For 10 crystals of two elements, the band gaps were calculated with SOGGA11-X. The program used was VASP. The table below shows the results. All structures had first been relaxed with r2SCAN. The properties were then calculated with another method. The column with the mean atomic mass was not calculated. It is obtained from the formula of each crystal.

| crystal | structure | band gap (eV) | mean atomic mass (u) |
|---|---|---|---|
| Al2O3 | R-3c | 10.504 | 20.39 |
| SiO2 | P3_221 | 9.643 | 20.03 |
| Al2O3 | C2/m | 8.963 | 20.39 |
| Al2O3 | Cmcm | 8.859 | 20.39 |
| Al2O3 | Cmc2_1 | 8.003 | 20.39 |
| ZnTe | zinc blende | 3.954 | 96.49 |
| CdS | zinc blende | 3.879 | 72.23 |
| ZnTe | P6_422 | 2.861 | 96.49 |
| SiGe | zinc blende | 2.765 | 50.36 |
| GaSb | zinc blende | 2.035 | 95.74 |

The band gap is largest for Al2O3 (R-3c), at 10.504 eV, and smallest for GaSb, at 2.035 eV. The table shows a tendency for the band gap to decrease as the mean atomic mass increases. Some crystals do not fit this tendency.

The tendency does not hold for ZnTe (zinc blende) and SiGe. For ZnTe (zinc blende), the mean atomic mass is 96.49 u and the band gap is 3.954 eV. For SiGe, they are 50.36 u and 2.765 eV. So ZnTe (zinc blende) has the higher mean atomic mass but the larger band gap. The 5 crystals that contain oxygen have a mean band gap of 9.194 eV. The mean for the other crystals is 3.099 eV.